# Calculated substitution energy and density of states near the Fermi level of chlorine-doped crystals

The table below lists the substitution energy and density of states near the Fermi level of 16 chlorine-doped crystals, calculated at the PBE level with CP2K 2026.2.

```
crystal     crystal structure                                                              defect  substitution energy (eV)  DOS within 0.4 eV of the Fermi level (states/eV per atom)
YB2C2                  P4/mbm                                          Cl-doped, cell of 30 atoms                       5.2                                                       0.13
Y2C2IBr                     –                                   Cl-doped, sheet, cell of 24 atoms                      -0.3                                                       0.24
Hf3TaC4                  R-3m                                          Cl-doped, cell of 32 atoms                       1.8                                                       0.24
HfTaC2                   R-3m                                          Cl-doped, cell of 28 atoms                       2.4                                                       0.25
YB2                    P6/mmm  Cl-doped, −1% biaxial strain in the (0001) plane, cell of 24 atoms                       1.0                                                       0.26
ZrHfN2                    P-1                                          Cl-doped, cell of 32 atoms                       4.6                                                       0.33
TaNb3O8                  Cmmm                                          Cl-doped, cell of 24 atoms                       2.5                                                       0.35
NbMoCN                   P3m1                                          Cl-doped, cell of 36 atoms                       4.3                                                       0.39
Ti3CN2                  P-3m1                                          Cl-doped, cell of 24 atoms                       3.5                                                       0.39
Ti3NbAl2C2               P3m1                                          Cl-doped, cell of 32 atoms                       1.5                                                       0.42
HfTiN2                 P4/mmm   Cl-doped, +2% biaxial strain in the (001) plane, cell of 32 atoms                       5.2                                                       0.42
Hf2W2C3                  R-3m                                          Cl-doped, cell of 28 atoms                       3.4                                                       0.47
TiNbInC                 P-6m2                                          Cl-doped, cell of 32 atoms                       2.9                                                       0.50
Zr6CN3                     R3                                          Cl-doped, cell of 40 atoms                       2.3                                                       0.50
TaVC                     P3m1                                          Cl-doped, cell of 27 atoms                       3.2                                                       0.58
LaRu3B2                P6/mmm                                          Cl-doped, cell of 36 atoms                       2.3                                                       0.70
```

The substitution energy does not follow the density of states near the Fermi level in any evident way across this set. The 5 crystals that contain nitrogen have a mean substitution energy of 4.0 eV, while the remaining ones average 2.4 eV. The defects considered here are neutral, with energies given for atoms exchanged with the pure elements.